For each of 8 crystals of three elements, the table gives the density and refractive index as calculated with PBEsol in Quantum ESPRESSO.

| crystal | structure | density (g/cm³) | long-wavelength refractive index |
|---|---|---|---|
| NbCu3Te4 | P-43m | 6.529 | 3.3 |
| YInN2 | R-3m | 7.184 | 3.0 |
| Ca2SbI | P3m1 | 3.634 | 2.4 |
| HfSi5N8 | I-4 | 4.892 | 2.3 |
| Al3BN4 | P-43m | 3.325 | 2.2 |
| NaLi3Br4 | Pm-3m | 3.489 | 1.8 |
| Cs4Cl3F | Pm-3m | 3.570 | 1.6 |
| Ca3MgF8 | Pm-3m | 3.293 | 1.5 |

The density is highest for YInN2 (7.184 g/cm³) and lowest for Ca3MgF8 (3.293 g/cm³). Crystals with a higher density mostly have a higher refractive index as well. Cs4Cl3F does not follow this: its density is higher than that of Al3BN4 (3.570 g/cm³ against 3.325 g/cm³), yet its refractive index is lower (1.6 against 2.2). Ca2SbI and Cs4Cl3F have nearly the same density (3.634 g/cm³ and 3.570 g/cm³) but clearly different values of the refractive index (2.4 and 1.6).